For 7 crystals that contain gallium, the density and volume per atom were computed with PBE using VASP, and the results are given in the table. As a quantity determined by the formula, the mean atomic mass is not among the calculated results.

\begin{tabular}{lrrrr}
\hline
crystal & structure & density (g/cm³) & volume per atom (Å³) & mean atomic mass (u) \\
\hline
Ga2O3 & C2/m & 5.7 & 11.0 & 37 \\
GaSi2S2 & P-6m2 & 2.5 & 25.2 & 38 \\
GaAs2 & P6/mmm & 6.1 & 19.8 & 73 \\
GaAs2 & I4\_122 & 4.8 & 25.1 & 73 \\
GaAs3 & P-31m & 5.3 & 23.1 & 74 \\
Ga4Sb3P & P-43m & 5.1 & 27.6 & 84 \\
Ga4PtRu & F-43m & 10.3 & 15.5 & 96 \\
\hline
\end{tabular}

The highest density belongs to Ga4PtRu (10.3 g/cm³), the lowest to GaSi2S2 (2.5 g/cm³). Crystals with a larger volume per atom generally have a lower density.

Against this tendency, the density of GaAs2 (P6/mmm) is higher than that of Ga2O3, 6.1 g/cm³ as opposed to 5.7 g/cm³, even though GaAs2 (P6/mmm) has the larger volume per atom of the two (19.8 Å³ as opposed to 11.0 Å³). Mean atomic mass explains why GaAs2 (P6/mmm) is denser than Ga2O3 even with a larger volume per atom. The average is 73 u for GaAs2 (P6/mmm) and 37 u for Ga2O3.